The table below lists the surface energy and mean nearest-neighbour distance of 16 films that contain oxygen, calculated with MACE-MPA-0 in MACE.

| crystal | crystal structure | film | surface energy (J/m²) | mean nearest-neighbour distance (Å) |
|---|---|---|---|---|
| Na2La2Sb2O(100) | Imm2 | 9.4 Å | 0.527 | 2.659 |
| CdO(110) | rock salt | 10.1 Å | 1.089 | 2.326 |
| BaPbO3(100) | I4/mcm | 12.0 Å | 0.671 | 2.268 |
| ZnO(110) | rock salt | 10.7 Å | 1.390 | 2.107 |
| Hf2N2O(100) | C2/m | 17.8 Å | 1.550 | 2.104 |
| Sr2HfRuO6(100) | I4/m | 11.2 Å | 1.162 | 2.102 |
| Sr2ZrTiO6(100) | I4/m | 11.4 Å | 0.898 | 2.069 |
| Li2MgZrO4(100) | I-4m2 | 8.4 Å | 0.732 | 2.055 |
| Mg2ZnO3(10-10) | P-3m1 | 5.2 Å | 2.079 | 1.965 |
| RhIrO4(100) | Cmmm | 6.4 Å | 1.244 | 1.953 |
| MgZn2O3(010) | Imm2 | 9.7 Å | 0.940 | 1.952 |
| NbGaO4(001) | P2/c | 7.4 Å | 1.023 | 1.921 |
| ScGaO3(100) | C2/m | 19.0 Å | 0.543 | 1.905 |
| SrGeTeO6(11-20) | P312 | 5.1 Å | 0.954 | 1.903 |
| Mg2SiO4(010) | Pbam | 4.4 Å | 1.596 | 1.829 |
| MgSiO3(100) | C2/m | 12.3 Å | 0.198 | 1.722 |

With 2.079 J/m², the surface energy of Mg2ZnO3(10-10) is the highest in the table. That of MgSiO3(100), 0.198 J/m², is the lowest. The mean nearest-neighbour distance and the surface energy show no clear relation in this table. Mg2ZnO3(10-10) and RhIrO4(100) have nearly the same mean nearest-neighbour distance, 1.965 Å and 1.953 Å, but clearly different values of surface energy, 2.079 J/m² and 1.244 J/m².